Crystals that contain zinc: Debye temperature, minimum optical phonon frequency, heat capacity at 300 K and effective hole mass

For 7 crystals that contain zinc, the Debye temperature, minimum optical phonon frequency, heat capacity at 300 K and effective hole mass were calculated with PBEsol in VASP 6.6.1 and are given in the table.

```
crystal             elastic Debye temperature (K)  min. optical phonon at Γ (cm⁻¹)  isobaric heat capacity at 300 K (J/(K·mol of atoms))  hole mass (mₑ)
ZnGeN2 (R-3m)                               590.0                             93.2                                                    20             0.6
ZnBeS2 (R3m)                                469.1                            111.1                                                    21             0.5
Zn2BeS3 (P3m1)                              420.0                             66.3                                                    21             0.4
ZnCu2SiSe4 (I-42m)                          286.9                             60.5                                                    23             0.2
MgZnSe2 (Cm)                                246.3                             48.9                                                    23             0.4
Zn3CdSe4 (P-43m)                            244.0                             49.8                                                    24             0.2
ZnAl2Te4 (I-4)                              217.9                             60.6                                                    24             0.3
```

Averaged over the 3 crystals that contain selenium, the effective hole mass is 0.3 mₑ. For the remaining crystals it is 0.5 mₑ. As a rule, a larger effective hole mass goes with a lower heat capacity at 300 K, though not in every case. ZnAl2Te4 and ZnCu2SiSe4 do not fit. The effective hole mass is larger for ZnAl2Te4 (0.3 mₑ against 0.2 mₑ), while the heat capacity at 300 K of ZnAl2Te4 is higher (24 J/(K·mol of atoms) against 23 J/(K·mol of atoms)).